# Computed volume per atom, elastic constant C11 and elastic constant C44 for crystals of space group R-3m

This table covers 13 crystals of space group R-3m. Its columns give the volume per atom, elastic constant C11 and elastic constant C44, computed with MACE-MPA-0 using MACE 0.3.16.

| crystal | volume per atom (Å³) | C11 (GPa) | C44 (GPa) |
|---|---|---|---|
| Fe4Co3 | 11.738 | 240.6 | 22.6 |
| Al2FeCo4Mo | 12.080 | 355.8 | 56.1 |
| Co3Rh | 12.038 | 393.1 | 92.8 |
| EuZnS2 | 20.951 | 89.7 | 24.2 |
| ZnSnSe2 | 23.348 | 71.5 | 25.1 |
| Hf4MoN5 | 11.461 | 420.3 | 139.7 |
| Pd5Ge2 | 15.826 | 169.2 | 30.1 |
| Co2NiRh | 12.117 | 386.5 | 93.0 |
| Sc5PN4 | 12.697 | 312.4 | 119.9 |
| TiSiO4 | 20.594 | 144.1 | 18.6 |
| AlGa2In2N5 | 10.735 | 356.2 | 99.9 |
| Zr5P3C2 | 15.968 | 298.4 | 138.0 |
| Cu3AgO2 | 14.540 | 93.6 | 2.4 |

ZnSnSe2 has the largest volume per atom here, 23.348 Å³. AlGa2In2N5 has the smallest, 10.735 Å³. Now compare the elastic constant C11 with the volume per atom. Crystals whose elastic constant C11 is higher mostly have a smaller volume per atom. This is a tendency, not a strict rule. Not every pair follows this. For Co2NiRh, the elastic constant C11 is 386.5 GPa, above the 240.6 GPa of Fe4Co3. But the volume per atom of Co2NiRh is 12.117 Å³, which is larger than the 11.738 Å³ of Fe4Co3. One more exception involves Co3Rh and AlGa2In2N5. On elastic constant C11, Co3Rh is ahead with the higher value: 393.1 GPa against 356.2 GPa. On volume per atom, though, Co3Rh comes out larger: 12.038 Å³ against 10.735 Å³.